Calculated mean nearest-neighbour distance and minimum direct gap for films that contain zinc

Listed below are mean nearest-neighbour distance and minimum direct gap of 14 films that contain zinc. All values were calculated with PBE using GPAW.

```
crystal           crystal structure    film  mean nearest-neighbour distance (Å)  minimum direct gap (eV)
ZnSiN2(11-20)                  R-3m   5.7 Å                                1.842                     1.08
ZnSnO3(001)                    C2/m  18.0 Å                                1.974                     1.31
ZnCdO2(11-20)                  P3m1   6.9 Å                                1.987                     0.93
ZnS(10-10)                   P6_3mc  11.1 Å                                2.268                     0.93
MgZn2CdS4(11-20)               P3m1   7.9 Å                                2.344                     2.39
ZnSe(10-10)                wurtzite   3.5 Å                                2.402                     2.23
ZnCd2S3(100)                  I-4m2   6.1 Å                                2.421                     1.79
ZnSnAsP(010)                     Cc   8.2 Å                                2.440                     0.94
MgZnSe2(11-20)                  R3m   8.3 Å                                2.464                     2.23
ZnPbSeS(10-10)               P6_3mc   3.4 Å                                2.470                     1.69
ZnCdSe2(11-20)                 P3m1   8.4 Å                                2.486                     1.72
ZnIn2Se4(101)                 I-42m  15.7 Å                                2.514                     0.88
CaZn2As2(11-20)               P-3m1   4.2 Å                                2.566                     1.50
ZnTe(11-20)                wurtzite   8.7 Å                                2.614                     2.02
```

Across these crystals, mean nearest-neighbour distance and minimum direct gap appear unrelated. ZnCd2S3(100) and ZnSnAsP(010) have nearly the same mean nearest-neighbour distance, 2.421 Å and 2.440 Å, but clearly different minimum direct gaps, 1.79 eV and 0.94 eV. At the ends of the minimum direct gap range stand ZnIn2Se4(101), with 0.88 eV, and MgZn2CdS4(11-20), with 2.39 eV.